We calculated the density and mean nearest-neighbour distance of 8 crystals that contain oxygen with PBEsol+U, using Quantum ESPRESSO 7.5, and collected the results in the table below. The mean atomic mass needs no calculation of this kind, since the formula fixes it.

```
crystal	density (g/cm³)	mean nearest-neighbour distance (Å)	mean atomic mass (u)
TiSiO4 (Cmmm)	4.24	1.82	23
ZrSiO4 (Cmmm)	4.94	1.85	31
GeO2 (P3_121)	4.28	1.75	35
LiPtClO6 (P312)	5.88	1.81	37
CrRuO3 (R3c)	6.63	1.97	40
BaSrTi2O6 (P4mm)	5.65	2.12	42
ScIn2Cu3O6 (P-3m1)	5.85	1.92	47
SrHfO3 (cubic perovskite)	7.54	2.22	63
```

The highest density in the table belongs to SrHfO3 (7.54 g/cm³), and the lowest to TiSiO4 (4.24 g/cm³). There is a tendency for a higher density to come with a higher mean atomic mass, with some exceptions.

One exception is LiPtClO6 compared with BaSrTi2O6: LiPtClO6 has the higher density of the two (5.88 g/cm³ against 5.65 g/cm³), yet its mean atomic mass is lower (37 u against 42 u). Although the atoms in BaSrTi2O6 are heavier than those in LiPtClO6, BaSrTi2O6 is less dense, because each atom occupies more volume: 12.2 Å³ compared with 10.5 Å³. Whether all of these crystals can be made is not something these calculations show, and a few exist only on paper.